Listed below are 14 crystals that contain fluorine with their minimum direct gap and volume per atom, as computed with PBE in VASP 6.6.1.

| crystal | minimum direct gap (eV) | volume per atom (Å³) |
|---|---|---|
| LiCuBrF (R3m) | 0.8 | 18.2 |
| CaSnF6 (R-3) | 5.4 | 18.5 |
| Cs2NaBiF6 (Fm-3m) | 5.2 | 20.4 |
| Ba3PbF8 (Pm-3m) | 5.8 | 19.6 |
| MgF2 (Pbcn) | 7.0 | 11.1 |
| MgSc2N2F2 (F-43m) | 2.2 | 13.5 |
| Rb2SiF6 (Fm-3m) | 7.0 | 17.7 |
| CaHfO2F2 (R3m) | 4.5 | 12.5 |
| LiAgF2 (P4/mmm) | 2.0 | 13.7 |
| YAgF4 (R-3m) | 2.4 | 15.3 |
| Na2LiAg2F5 (Imm2) | 1.4 | 13.5 |
| Cd2ClOF (Cmme) | 0.9 | 23.7 |
| CuPbOF (P4/nmm) | 0.6 | 14.8 |
| BaSnF4 (P2_1) | 4.2 | 19.5 |

The volume per atom of LiCuBrF (18.2 Å³) is close to that of CaSnF6 (18.5 Å³). Their minimum direct gap, however, differs clearly, at 0.8 eV and 5.4 eV. In this table the volume per atom and the minimum direct gap show no clear relation. The mean minimum direct gap is 1.4 eV for the 3 crystals that contain lithium and 4.1 eV for the rest.